## Point defects in crystals that contain tungsten: substitution energy and density of states near the Fermi level

Listed are 12 point defects in crystals that contain tungsten with their substitution energy and density of states near the Fermi level, as calculated with PBEsol in VASP.

| crystal | crystal structure | defect | substitution energy (eV) | DOS within 0.4 eV of the Fermi level (states/eV per atom) |
|---|---|---|---|---|
| WSiC2 | P3m1 | Nb-doped, cell of 32 atoms | -0.756 | 0.3 |
| W3Si5Ge | Fmm2 | In-doped, cell of 27 atoms | 2.308 | 0.2 |
| ReW6 | C2/m | Mn-doped, cell of 28 atoms | 0.048 | 0.6 |
| Nb2WCN2 | Amm2 | Bi-doped, cell of 30 atoms | 6.655 | 0.2 |
| Nb3W | Pmmm | Ta-doped, −0.8% biaxial strain in the (100) plane, cell of 32 atoms | 0.026 | 1.0 |
| TiPd2WSi4 | P4/mmm | Cu-doped, cell of 32 atoms | 0.948 | 0.5 |
| Ir3W | P6_3/mmc | Ta-doped, cell of 24 atoms | -1.361 | 0.5 |
| W5Si6Ge4 | Cm | Zn-doped, cell of 30 atoms | 0.398 | 0.2 |
| W2MoSi5Ge | Cm | In-doped, cell of 36 atoms | 1.610 | 0.2 |
| RuWO4 | P-42_1m | N-doped, cell of 24 atoms | 1.876 | 0.3 |
| HfWN2 | P-6m2 | Sn-doped, cell of 36 atoms | 3.824 | 0.2 |
| W2Si3C5 | R3m | B-doped, cell of 40 atoms | 1.409 | 0.3 |

Crystals with a higher substitution energy mostly have a lower density of states near the Fermi level. N-doped RuWO4 departs from this. Its substitution energy is higher than that of Zn-doped W5Si6Ge4 (1.876 eV against 0.398 eV), yet its density of states near the Fermi level is higher (0.3 states/eV per atom against 0.2 states/eV per atom). The substitution energy ranges from -1.361 eV for Ta-doped Ir3W to 6.655 eV for Bi-doped Nb2WCN2.

All defects are neutral. Their energies refer to exchange of atoms with the pure elements.